The table below lists the maximum atomic orbital moment and maximum atomic spin moment of 6 point defects in crystals that contain tellurium, all calculated with PBEsol+SOC in VASP. Structures used here came from an earlier relaxation with r2SCAN.

| crystal | crystal structure | defect | max. orbital moment of an atom (μB) | max. spin moment of an atom (μB) |
|---|---|---|---|---|
| HgTe | P3_221 | V-doped, cell of 24 atoms | 0.050 | 2.5 |
| CdTe | zinc blende | 12.5% Nb | 0.046 | 1.7 |
| Mg2AlAgTe4 | I-42m | Ti-doped, cell of 40 atoms | 0.023 | 0.9 |
| MgTe | wurtzite | Mo-doped, cell of 48 atoms | 0.021 | 2.9 |
| MgMnTeO6 | P312 | Mn interstitial, cell of 28 atoms | 0.021 | 2.6 |
| GeTe | R3m | 6.25% Cr | 0.011 | 3.7 |

The largest maximum atomic spin moment in the table was found for GeTe with 6.25% Cr, at 3.7 μB. The smallest maximum atomic spin moment was that of Ti-doped Mg2AlAgTe4, at 0.9 μB. In most cases, a crystal with a larger maximum atomic spin moment showed a smaller maximum atomic orbital moment. Against this tendency, the maximum atomic orbital moment of V-doped HgTe (0.050 μB) was larger than that of Ti-doped Mg2AlAgTe4 (0.023 μB), even though V-doped HgTe had the larger maximum atomic spin moment (2.5 μB against 0.9 μB).